Computed maximum gap near the Fermi level, change in volume per atom and distance to the site's neighbours of selected gallium-doped crystals

Listed here are 11 gallium-doped crystals together with their maximum gap near the Fermi level, change in volume per atom and distance to the site's neighbours, each obtained from an HSE06 calculation in the unnamed plane-wave code.

| crystal | crystal structure | defect | max. gap near the Fermi level (eV) | change in volume (%) | mean distance to neighbours (Å) |
|---|---|---|---|---|---|
| InCuTe2 | I-42d | Ga-doped, cell of 32 atoms | 1.08 | -1.20 | 2.67 |
| ZnWO4 | P2/c | Ga-doped, cell of 24 atoms | 4.21 | -1.35 | 2.04 |
| CdCu2GeS4 | Pmn2_1 | Ga-doped, cell of 32 atoms | 1.22 | -0.62 | 2.35 |
| In2S3 | R-3c | Ga-doped, cell of 30 atoms | 1.43 | -1.57 | 2.51 |
| Cu2ZnSnSe4 | I-4 | Ga-doped, cell of 32 atoms | 0.43 | 2.44 | 2.46 |
| MgSe | wurtzite | Ga-doped, cell of 48 atoms | 2.38 | 0.36 | 2.63 |
| MgAl2O4 | Cmcm | Ga-doped, cell of 70 atoms | 6.93 | 0.68 | 1.98 |
| CdSnP2 | I-42d | Ga-doped, cell of 40 atoms | 1.20 | -1.20 | 2.39 |
| SiO2 | I-42d | Ga-doped, cell of 48 atoms | 6.69 | 1.38 | 1.81 |
| AlBiO3 | R3c | Ga-doped, cell of 40 atoms | 4.25 | 1.18 | 1.98 |
| ZnCu2SiSe4 | Pmn2_1 | Ga-doped, cell of 32 atoms | 1.61 | 0.59 | 2.41 |

Of all entries, Ga-doped Cu2ZnSnSe4 has the smallest maximum gap near the Fermi level at 0.43 eV, and Ga-doped MgAl2O4 the largest at 6.93 eV. Taken as a whole, the table shows a tendency for the maximum gap near the Fermi level to be smaller in crystals whose distance to the site's neighbours is larger. Not every pair follows the pattern. For Ga-doped MgSe and Ga-doped CdSnP2, the distances to the site's neighbours are 2.63 Å and 2.39 Å, so Ga-doped MgSe has the larger distance to the site's neighbours, yet the maximum gaps near the Fermi level are 2.38 eV and 1.20 eV, and the maximum gap near the Fermi level of Ga-doped MgSe is the larger one. The 4 crystals that contain oxygen have a mean maximum gap near the Fermi level of 5.52 eV, and the others one of 1.34 eV.